Density of states near the Fermi level, change in volume per atom and substitution energy of point defects in crystals that contain sulfur

Listed here are 10 point defects in crystals that contain sulfur together with their density of states near the Fermi level, change in volume per atom and substitution energy, which were obtained from HSE06 calculations in the unnamed plane-wave code.

| crystal | crystal structure | defect | DOS within 0.4 eV of the Fermi level (states/eV per atom) | change in volume (%) | substitution energy (eV) |
|---|---|---|---|---|---|
| ScS | rock salt | Y-doped, cell of 54 atoms | 0.4 | 0.758 | -0.2 |
| Cu3SbS4 | I-42m | Ti-doped, cell of 32 atoms | 0.3 | -1.491 | -2.8 |
| V5S4 | I4/m | C-doped, cell of 27 atoms | 0.4 | -1.648 | 2.3 |
| Zr2S | CdI2 type | Te-doped, cell of 27 atoms | 0.3 | 2.677 | 3.1 |
| TiS | NiAs type | Zr-doped, cell of 36 atoms | 0.4 | 1.318 | -0.1 |
| Cu2GeS3 | Imm2 | Se-doped, cell of 30 atoms | 0.0 | 1.090 | 0.3 |
| NbS | NiAs type | Te-doped, cell of 36 atoms | 0.5 | 2.716 | 2.4 |
| CuAsS | Pnma | Sn-doped, cell of 48 atoms | 0.1 | 0.920 | 0.3 |
| Cu2GeSe2S | Imm2 | Sb-doped, cell of 30 atoms | 0.2 | 1.978 | 0.5 |
| V2AuPdS4 | P-3m1 | Mn-doped, cell of 32 atoms | 0.3 | -0.615 | 3.6 |

Comparing the density of states near the Fermi level with the substitution energy across the table reveals no systematic trend. Defect energies are for neutral defects, with atoms exchanged with the pure elements.